### Table of lattice parameter a and density for crystals with the half-Heusler structure that contain bismuth

Listed below are the lattice parameter a and density of 7 crystals with the half-Heusler structure that contain bismuth. All values were calculated with MACE-MPA-0 in MACE.

| crystal | a (Å) | density (g/cm³) |
|---|---|---|
| CeCuBi | 6.737 | 8.964 |
| ErPtBi | 6.683 | 12.715 |
| YNiBi | 6.503 | 8.613 |
| LuNiBi | 6.404 | 11.195 |
| ZrCoBi | 6.211 | 9.957 |
| HfCoBi | 6.200 | 12.442 |
| TiCoBi | 6.021 | 9.609 |

The lattice parameter a ranges from 6.021 Å for TiCoBi to 6.737 Å for CeCuBi. In this set, the lattice parameter a does not follow the density in any clear way. The lattice parameter a does not follow one direction along TiCoBi 6.021 Å, ZrCoBi 6.211 Å, HfCoBi 6.200 Å, in which one element moves down its group. For the 3 crystals that contain cobalt, the mean lattice parameter a is 6.144 Å, compared with 6.582 Å for the rest.